# Point defects in crystals that contain iron: distance to the site's neighbours, density of states near the Fermi level and change in volume per atom

Collected below are 14 point defects in crystals that contain iron and their distance to the site's neighbours, density of states near the Fermi level and change in volume per atom, each value the result of an r2SCAN calculation in the unnamed code.

| crystal | crystal structure | defect | mean distance to neighbours (Å) | DOS within 0.4 eV of the Fermi level (states/eV per atom) | change in volume (%) |
|---|---|---|---|---|---|
| ThFe3 | R-3m | 16.7% Hf | 3.0711 | 0.832 | -2.435 |
| Fe2As | P4/nmm | Ni-doped, cell of 24 atoms | 2.5718 | 0.581 | -0.920 |
| FePd3 | Cu3Au type | 25% Ni | 2.7253 | 0.816 | -0.623 |
| AlFeCo2 | Heusler | Zn-doped, cell of 32 atoms | 2.4611 | 0.466 | -0.001 |
| FeIr4 | I4/m | Al-doped, cell of 30 atoms | 2.7069 | 0.747 | 0.265 |
| GaFeCo2 | Heusler | Ni-doped, cell of 32 atoms | 2.4775 | 0.371 | 0.326 |
| FeTe2 | Pnnm | Bi-doped, cell of 24 atoms | 2.6369 | 0.317 | 0.339 |
| CaFe2As2 | I4/mmm | Ni-doped, cell of 25 atoms | 2.3445 | 0.564 | 0.365 |
| AlFe3 | Fm-3m | Ru-doped, cell of 32 atoms | 2.5608 | 0.764 | 1.128 |
| Fe6Si | R-3m | Ru-doped, cell of 28 atoms | 2.5159 | 0.589 | 1.170 |
| BaFeO3 | P6_3/mmc | Cl-doped, cell of 30 atoms | 2.3351 | 0.211 | 4.425 |
| Fe2B | I4/mcm | Al-doped, cell of 24 atoms | 2.3091 | 0.473 | 5.043 |
| Fe2O3 | R-3c | Co-doped, cell of 40 atoms | 1.9262 | 0.246 | 8.904 |
| Fe11Si5 | Pm-3m | 20% Sb | 2.6099 | 0.625 | 10.669 |

Looking at distance to the site's neighbours alone, ThFe3 with 16.7% Hf leads with 3.0711 Å, and Co-doped Fe2O3 trails with 1.9262 Å. Where the density of states near the Fermi level is higher, the distance to the site's neighbours is mostly larger too. The tendency has exceptions, among them Ni-doped CaFe2As2 and Bi-doped FeTe2. Although the density of states near the Fermi level of Ni-doped CaFe2As2 is higher, at 0.564 states/eV per atom against 0.317 states/eV per atom, its distance to the site's neighbours is smaller: 2.3445 Å against 2.6369 Å. Ru-doped AlFe3 and Fe11Si5 with 20% Sb break the pattern too: Ru-doped AlFe3 has the higher density of states near the Fermi level of the two (0.764 states/eV per atom against 0.625 states/eV per atom), yet its distance to the site's neighbours of 2.5608 Å is smaller than the 2.6099 Å of Fe11Si5 with 20% Sb.